For each of 13 crystals with the Heusler structure, the table gives the elastic constant C12 and volume per atom as calculated with PET-OMat-S in UPET.

```
crystal,C12 (GPa),volume per atom (Å³)
Li2TiAl,41.1,14.878
MgInAg2,67.6,19.241
MgZn2Pd,91.7,15.426
LiPd2Sn,104.6,16.001
LiGa2Ir,117.2,14.209
TiCu2Ag,120.9,14.342
TiCo2Hg,138.8,14.003
VNi2Sn,151.9,13.773
NiRuGe2,157.3,13.753
Co2NiGe,192.7,11.358
MnRh2Si,200.9,13.339
AlNi2Ru,216.7,12.384
NbCo2Pt,243.0,13.662
```

A larger volume per atom mostly goes with a lower elastic constant C12 in these crystals. A deviation: NbCo2Pt has volume per atom 13.662 Å³ and elastic constant C12 243.0 GPa, while Co2NiGe has volume per atom 11.358 Å³ and elastic constant C12 192.7 GPa. Although the volume per atom of NbCo2Pt is larger, its elastic constant C12 is higher.